For 10 crystals that contain silicon, we calculated the formation energy, volume per atom and density with PBEsol, using VASP 6.6.1. The results are collected in the table that follows. Unlike the other columns, the mean atomic mass requires no calculation of the crystal. The formula alone fixes it.

```
crystal	structure	formation energy (eV/atom)	volume per atom (Å³)	density (g/cm³)	mean atomic mass (u)
Ni2SiGe	P2_1/m	-0.48	12.5	7.256	54.53
Co2NiSiGe2	P3m1	-0.22	11.6	8.364	58.32
NiPtSi	P-62m	-0.62	12.9	12.101	93.95
HfV2Si3	Cmmm	-0.37	14.1	7.179	60.77
W2SiGeO8	I-4	-1.89	10.1	8.172	49.70
Co2NiSi6	C2/c	-0.57	12.6	5.057	38.34
Ba2Si3Ge	C222_1	-0.42	25.5	4.675	71.92
Fe5SiB2	I4/mcm	-0.42	9.4	7.291	41.12
ZrSi2C3	I-4m2	-0.01	12.2	4.172	30.57
Hf2TiNbSi4	Pm	-0.81	15.8	8.029	76.26
```

There is a general tendency in the table for a larger volume per atom to go along with a higher mean atomic mass. Compare Co2NiSi6 and Co2NiSiGe2: the volume per atom is larger for Co2NiSi6 (12.6 Å³, against 11.6 Å³), while the mean atomic mass is lower (38.34 u, against 58.32 u). The tendency does not hold for Ba2Si3Ge and NiPtSi either. Here Ba2Si3Ge is the crystal with the larger volume per atom, 25.5 Å³ as opposed to 12.9 Å³, while its mean atomic mass (71.92 u) is lower than that of NiPtSi (93.95 u). The largest volume per atom belongs to Ba2Si3Ge (25.5 Å³), while Fe5SiB2 has the smallest (9.4 Å³).